On the work function, mean nearest-neighbour distance, surface energy and density of states near the Fermi level of films with (100) faces

Here we turn to 17 films with (100) faces. Their work function, mean nearest-neighbour distance, surface energy and density of states near the Fermi level, as listed in the table, come from calculations with r2SCAN performed in the unnamed code.

| crystal | crystal structure | film | work function (eV) | mean nearest-neighbour distance (Å) | surface energy (J/m²) | DOS within 0.2 eV of the Fermi level (states/eV per atom) |
|---|---|---|---|---|---|---|
| MgIn3(100) | I4/mmm | 11.5 Å | 4.1 | 3.21 | 0.49 | 0.359 |
| YScPb(100) | I4/mmm | 9.0 Å | 3.6 | 3.12 | 1.25 | 1.288 |
| TiAl2(100) | Cmmm | 5.9 Å | 4.2 | 2.75 | 1.87 | 0.577 |
| Nb8Au(100) | I4/mmm | 4.8 Å | 3.6 | 2.71 | 2.75 | 0.804 |
| TaW(100) | Cmmm | 9.6 Å | 4.0 | 2.70 | 3.75 | 1.127 |
| WMo(100) | C2/m | 13.3 Å | 4.7 | 2.68 | 3.26 | 0.607 |
| VAl3(100) | I4/mmm | 3.8 Å | 4.5 | 2.62 | 2.10 | 1.060 |
| NbMo5(100) | P2/m | 11.0 Å | 3.9 | 2.61 | 3.29 | 0.808 |
| YCu2(100) | Imma | 6.4 Å | 3.7 | 2.59 | 1.45 | 0.716 |
| WMo5(100) | P2/m | 10.8 Å | 4.0 | 2.59 | 3.22 | 0.585 |
| TaW2Si6(100) | C2/m | 15.8 Å | 4.4 | 2.58 | 2.43 | 0.390 |
| Al6CuIrMo(100) | I4mm | 6.0 Å | 4.4 | 2.49 | 1.48 | 0.537 |
| Ni2SiGe(100) | P2_1 | 4.6 Å | 4.7 | 2.33 | 0.72 | 0.375 |
| CoAuSi2(100) | Pmn2_1 | 7.0 Å | 4.8 | 2.27 | 1.41 | 0.409 |
| CsAgF3(100) | I4/mcm | 6.3 Å | 6.4 | 2.23 | 0.33 | 0.197 |
| TaWN2(100) | Imm2 | 7.3 Å | 4.7 | 2.12 | 2.53 | 0.395 |
| Si2GeSnC2(100) | Imm2 | 7.8 Å | 4.8 | 2.01 | 1.68 | 0.159 |

A larger mean nearest-neighbour distance generally goes along with a smaller work function in this table. Counter to this trend, the mean nearest-neighbour distance of TiAl2(100) (2.75 Å) is larger than that of YCu2(100) (2.59 Å), and yet the work function of TiAl2(100) (4.2 eV) is larger than that of YCu2(100) (3.7 eV). The crystals CoAuSi2(100) and CsAgF3(100) have nearly the same mean nearest-neighbour distance (2.27 Å and 2.23 Å), yet they differ clearly in work function, with 4.8 eV and 6.4 eV.